Data for crystals that contain sulfur: minimum direct gaps

Values of minimum direct gaps are given for 11 crystals that contain sulfur. They were obtained from r2SCAN calculations run in VASP 6.6.1. Structures: relaxed with PBE prior to these calculations. Mean atomic mass: computed from the formula, independent of the calculations.

```
crystal,structure,minimum direct gap (eV),mean atomic mass (u)
Y4Sb2S3,P-43m,0.17,77.26
Cd3HgSe2S2,Pmm2,0.65,94.99
Pb3Se2S,P-3m1,0.74,135.27
Cd3SeS2,P3m1,1.12,80.05
ZnCd5SeS5,P3m1,1.16,72.23
CdS,wurtzite,1.57,72.23
NaLaHf2S6,Amm2,1.77,71.12
LuScS3,R-3c,1.97,63.22
Zn2CdS3,I-4m2,2.03,56.56
ZnS,NiAs type,2.20,48.72
ZnS,P6_3mc,2.61,48.72
```

Of the crystals listed, ZnS (P6_3mc) has the largest minimum direct gap (2.61 eV) and Y4Sb2S3 the smallest (0.17 eV). A higher mean atomic mass mostly goes with a smaller minimum direct gap in these crystals. Counter to this, Pb3Se2S combines a higher mean atomic mass than Y4Sb2S3 (135.27 u against 77.26 u) with a larger minimum direct gap (0.74 eV against 0.17 eV). Within the table, the 4 crystals that contain zinc show a mean minimum direct gap of 2.00 eV, compared with 1.14 eV for those that do not.